A table of density, lattice parameter a and band gap for crystals of space group R-3

The following table gives 15 crystals of space group R-3 together with their density, lattice parameter a and band gap, as obtained from optPBE-vdW calculations run in VASP 6.6.1. Unlike the other columns, the mean atomic mass needs no calculation of this kind, since it is fixed by the formula.

| crystal | density (g/cm³) | mean atomic mass (u) | a (Å) | band gap (eV) |
|---|---|---|---|---|
| Ba2ScBiO6 | 6.809 | 62.5 | 6.000 | 1.56 |
| La2MnZnO6 | 6.739 | 49.4 | 5.621 | 1.75 |
| La2MnCdO6 | 6.732 | 54.1 | 5.852 | 1.83 |
| CdGeO3 | 6.499 | 46.6 | 5.204 | 1.40 |
| Ba2LaRuO6 | 6.328 | 61.1 | 6.133 | 0.29 |
| Sr2ScBiO6 | 6.075 | 52.5 | 5.910 | 1.86 |
| ZnGeO3 | 5.951 | 37.2 | 5.055 | 2.12 |
| Ca2ScBiO6 | 5.222 | 43.0 | 5.768 | 2.03 |
| SiSbTe3 | 5.186 | 106.5 | 7.318 | 0.51 |
| MgGeO3 | 4.779 | 29.0 | 5.013 | 3.68 |
| GeI3 | 4.176 | 113.3 | 7.368 | 1.56 |
| SnI3 | 4.118 | 124.9 | 7.554 | 1.36 |
| PdSnH6 | 3.948 | 28.9 | 5.157 | 0.00 |
| SiI3 | 3.881 | 102.2 | 7.311 | 2.64 |
| PdSnCl6 | 3.714 | 54.7 | 6.256 | 0.00 |

The lattice parameter a is largest for SnI3 (7.554 Å) and smallest for MgGeO3 (5.013 Å). Crystals with a larger lattice parameter a tend to have a higher mean atomic mass as well, although the trend is not strict.

One exception is worth pointing out: PdSnCl6 has a larger lattice parameter a than Ba2ScBiO6 (6.256 Å against 6.000 Å), but its mean atomic mass is lower, 54.7 u compared with 62.5 u. Averaged over the 3 crystals that contain iodine, the lattice parameter a is 7.411 Å. For the remaining crystals the average is 5.774 Å.